Calculated maximum gap near the Fermi level and defect formation energy are given for 17 point defects in crystals that contain tellurium. The calculations used PBEsol and were run in GPAW.

| crystal | crystal structure | defect | max. gap near the Fermi level (eV) | defect formation energy (eV) |
|---|---|---|---|---|
| CdPbTe2 | R-3m | Pb vacancy, cell of 27 atoms | 0.209 | 1.384 |
| GeSb2Te3Se | – | Te-on-Se antisite, sheet, cell of 28 atoms | 0.260 | 0.230 |
| Sb4Te3Se2S | – | Se vacancy (3-fold site), sheet, cell of 19 atoms | 0.306 | 1.384 |
| HfTeSe | – | Te vacancy, sheet, cell of 35 atoms | 0.355 | 2.219 |
| Zn3HgTe2Se2 | Pmm2 | Zn vacancy (site 3 of 3), cell of 31 atoms | 0.393 | 2.424 |
| Sb4Te5Se | – | Sb vacancy (next to 2 Se and 4 Te), sheet, cell of 19 atoms | 0.412 | 1.549 |
| LiGaTe2 | P-4m2 | Te vacancy, cell of 31 atoms | 0.425 | 2.209 |
| Hg4TeS3 | P-43m | Te vacancy, cell of 31 atoms | 0.439 | 1.565 |
| Cd4Te2SeS | R3m | Cd vacancy (next to 1 S and 3 Se), cell of 31 atoms | 0.467 | 3.005 |
| Ge2Sb4Te5Se3 | – | Sb vacancy (site 2 of 4), sheet, cell of 27 atoms | 0.488 | 0.936 |
| Ge4TeSeS2 | – | Ge-on-Se antisite, sheet, cell of 32 atoms | 0.512 | 1.915 |
| GeBi2Te4 | – | Ge-on-Bi antisite (site 1 of 2), sheet, cell of 28 atoms | 0.541 | 0.346 |
| Zn5Te3Se2 | R3m | Te-on-Se antisite (site 1 of 2), cell of 30 atoms | 0.692 | 0.430 |
| Cd2TeSe | P-4m2 | Te vacancy, +2% biaxial strain in the (001) plane, cell of 31 atoms | 0.971 | 2.504 |
| ZnCd5Te6 | P31m | Te vacancy (site 1 of 3), cell of 35 atoms | 1.080 | 2.581 |
| MgCd3Te2Se2 | Pm | Se vacancy (next to 4 Cd), cell of 31 atoms | 1.122 | 2.730 |
| Ga2TeS2 | I4_1md | Te-on-S antisite, cell of 30 atoms | 1.627 | 0.948 |

The Cd vacancy in Cd4Te2SeS has the highest defect formation energy in this set (3.005 eV). The lowest value is that of the Te-on-Se antisite in GeSb2Te3Se (0.230 eV). Within this set, the defect formation energy does not follow the maximum gap near the Fermi level in any evident way. Splitting the table by whether the crystals contain cadmium gives mean defect formation energies of 2.441 eV for those 5 crystals and 1.346 eV for the others. All defects are treated as neutral, with energies for atoms exchanged with the pure elements.